### Table of mean nearest-neighbour distance and elastic constant C33 for crystals that contain oxygen

The following 7 crystals that contain oxygen are shown with mean nearest-neighbour distance and elastic constant C33. The calculations used PET-OMat-S and were run in UPET 0.3.1.

| crystal | mean nearest-neighbour distance (Å) | C33 (GPa) |
|---|---|---|
| LiCrC2O6 (R32) | 1.4714 | 118 |
| GeO2 (P3_221) | 1.7658 | 96 |
| LuMnCoO4 (R3m) | 1.9944 | 219 |
| CoSb2O4 (P4_2/mbc) | 2.0046 | 110 |
| Li3Fe3PtO8 (R-3m) | 2.0789 | 138 |
| Sr2NiOsO6 (P4/mmm) | 2.1132 | 234 |
| Co2Ni3O5 (R-3m) | 2.1223 | 281 |

The elastic constant C33 ranges from 96 GPa for GeO2 to 281 GPa for Co2Ni3O5. Crystals with a larger mean nearest-neighbour distance mostly have a higher elastic constant C33 too. Not every pair fits. For GeO2 the mean nearest-neighbour distance is 1.7658 Å, for LiCrC2O6 it is 1.4714 Å, so GeO2 has the larger mean nearest-neighbour distance. Its elastic constant C33, 96 GPa, is still lower than that of LiCrC2O6, 118 GPa. Compare LuMnCoO4 and CoSb2O4. Their mean nearest-neighbour distance is almost equal (1.9944 Å and 2.0046 Å), but their elastic constant C33 is not (219 GPa and 110 GPa).